Calculated values of electron affinity, surface energy and ionisation energy for 13 films that contain germanium follow. All runs used PBEsol in VASP.

| crystal | crystal structure | film | electron affinity (eV) | surface energy (J/m²) | ionisation energy (eV) |
|---|---|---|---|---|---|
| GeO2(0001) | P3_221 | 7.6 Å | 5.46 | 0.86 | 8.23 |
| ZrGeO4(100) | Cmmm | 13.1 Å | 6.63 | 0.89 | 7.77 |
| GeSnO4(001) | P2_1/c | 5.1 Å | 6.33 | 1.35 | 7.42 |
| GeS2(110) | I-42d | 7.9 Å | 4.67 | 0.59 | 6.60 |
| CdGeN2(11-20) | P3m1 | 8.2 Å | 4.96 | 0.68 | 5.06 |
| Ge2SnS3(11-20) | P3m1 | 3.8 Å | 3.79 | 0.19 | 4.92 |
| Ge5Te3S2(010) | Cm | 8.0 Å | 4.10 | 0.31 | 4.81 |
| Ge5Te4S(010) | Cm | 6.1 Å | 4.32 | 0.44 | 4.76 |
| Ge2TeS(010) | Cm | 9.9 Å | 4.16 | 0.37 | 4.70 |
| GeS(11-20) | R3m | 9.4 Å | 4.03 | 0.36 | 4.69 |
| SnGeSiC(11-20) | R3m | 7.4 Å | 4.42 | 1.21 | 4.56 |
| GeSnSb2Te5(010) | Cm | 12.2 Å | 4.08 | 0.23 | 4.50 |
| TiNiGe(110) | half-Heusler | 7.9 Å | 4.09 | 2.43 | 4.15 |

- As a rule, a higher surface energy goes with a larger electron affinity in this table.
- Compare TiNiGe(110) and GeS2(110): the surface energy is 2.43 J/m² against 0.59 J/m², the electron affinity 4.09 eV against 4.67 eV, so TiNiGe(110) combines a higher surface energy with an electron affinity that is smaller.
- Averaged over the 6 crystals that contain sulfur, the surface energy is 0.38 J/m². The remaining crystals average 1.09 J/m².